The table below lists the minimum direct gap and volume per atom of 8 crystals of three elements, which we calculate with r2SCAN+rVV10 in the unnamed code.

```
crystal    structure  minimum direct gap (eV)  volume per atom (Å³)
ZrTiS4      P2_12_12                      0.7                 20.63
PbBi2Te4        R-3m                      0.8                 34.77
ZnPbTe2         P3m1                      1.4                 35.82
PtSnS4          C2/m                      1.6                 21.28
HgSO4          F-43m                      2.5                 24.83
Na2Nb4O11       C2/m                      3.2                 14.28
Ca2SnO4         Pbam                      3.5                 12.89
NbAlO4          C2/m                      4.3                 11.69
```

ZnPbTe2 has the largest volume per atom in the table, 35.82 Å³, and NbAlO4 has the smallest, 11.69 Å³. On the whole, the minimum direct gap falls as the volume per atom rises, with some exceptions.

Compared with ZrTiS4, ZnPbTe2 has a larger volume per atom, 35.82 Å³ against 20.63 Å³, but a minimum direct gap that is larger, 1.4 eV against 0.7 eV. The 4 crystals that contain oxygen have a mean volume per atom of 15.92 Å³, the others a mean of 28.12 Å³.